**A look at the minimum optical phonon frequency, formation energy, lattice parameter a and maximum zone-centre phonon frequency without LO shift of crystals with the Heusler structure**

For this comparison I took 6 crystals with the Heusler structure and calculated their minimum optical phonon frequency, formation energy, lattice parameter a and maximum zone-centre phonon frequency without LO shift with PBEsol, using Quantum ESPRESSO.

```
crystal  min. optical phonon at Γ (cm⁻¹)  formation energy (eV/atom)  a (Å)  max. phonon at Γ, no LO shift (cm⁻¹)
Li2MgTl                              134                       −0.23  6.660                                322.19
HfAlAu2                               84                       −0.55  6.532                                199.51
TiTaRu2                              167                       −0.53  6.187                                219.54
ScNi2Sn                              104                       −0.59  6.173                                247.73
TaAlFe2                              216                       −0.48  5.843                                346.26
LiAl2Ni                              221                       −0.47  5.829                                485.16
```

I see a general tendency for the formation energy to be higher when the maximum zone-centre phonon frequency without LO shift is higher. It is a tendency, not a law. ScNi2Sn and HfAlAu2 break the pattern. With 247.73 cm⁻¹, ScNi2Sn has the higher maximum zone-centre phonon frequency without LO shift (against 199.51 cm⁻¹ for HfAlAu2), while its formation energy of −0.59 eV/atom is lower than the −0.55 eV/atom of HfAlAu2. The formation energies range from −0.59 eV/atom for ScNi2Sn up to −0.23 eV/atom for Li2MgTl.